Crystals of four elements: Fermi velocity, degree of spin polarisation near the Fermi level and maximum atomic spin moment

Calculated values, PBE in CP2K 2026.2: Fermi velocity, degree of spin polarisation near the Fermi level and maximum atomic spin moment for 8 crystals of four elements, one row per crystal. Before these runs, the structures were relaxed with PBEsol.

| crystal | mean Fermi velocity (×10⁵ m/s) | degree of spin polarisation (%) | max. spin moment of an atom (μB) |
|---|---|---|---|
| MnSnPN (P3m1) | 3.20 | 21.56 | 2.472 |
| MgVPBr (Pmm2) | 2.30 | 96.01 | 3.209 |
| CaTiAsBr (Pmm2) | 2.86 | 81.33 | 2.175 |
| NbCrCN (R3m) | 4.48 | 32.69 | 2.204 |
| KTiSeO (Pmm2) | 1.88 | 98.35 | 1.144 |
| InFeCuMo (P4mm) | 3.21 | 4.94 | 2.413 |
| MnAgPtSn (F-43m) | 6.51 | 6.33 | 4.180 |
| NbFeCoSi (F-43m) | 2.71 | 89.65 | 1.055 |

Crystals with a higher Fermi velocity mostly have a lower degree of spin polarisation near the Fermi level, though not in every case. NbCrCN and MnSnPN do not fit the trend: Fermi velocity 4.48 ×10⁵ m/s against 3.20 ×10⁵ m/s, yet degree of spin polarisation near the Fermi level 32.69 % against 21.56 %, so the degree of spin polarisation near the Fermi level of NbCrCN is higher.